Crystals of two elements: volumes per atom

The volumes per atom in this table were calculated for 15 crystals of two elements with PBE. The calculations were run in VASP. Unlike the other columns, the mean atomic mass comes from the formula alone and not from the calculations.

```
crystal  structure  mean atomic mass (u)  volume per atom (Å³)
AlO2         P-4n2                    20                 10.96
BP4         P6/mmm                    27                 15.85
MgS           Pbca                    28                 21.23
Ca5O        I4/mmm                    36                 39.49
MnSi        P4/mmm                    42                 11.40
InO2         F-43m                    49                 12.39
MgSe            P1                    52                 26.89
WCl5         F-43m                    60                 19.90
Na2Os     P6_3/mmc                    79                 18.71
Fe2Pt    CdI2 type                   102                 13.60
Ti4Pt3       Pm-3m                   111                 19.32
PtS       P4_2/mmc                   114                 19.02
Hf2Br3        R-3c                   119                 23.28
W3Mo2         R-3m                   149                 16.03
HfPt2       P6/mmm                   190                 17.26
```

No clear connection between the volume per atom and the mean atomic mass can be seen among these crystals. Among these crystals, Ca5O has the largest volume per atom, at 39.49 Å³, and AlO2 the smallest, at 10.96 Å³.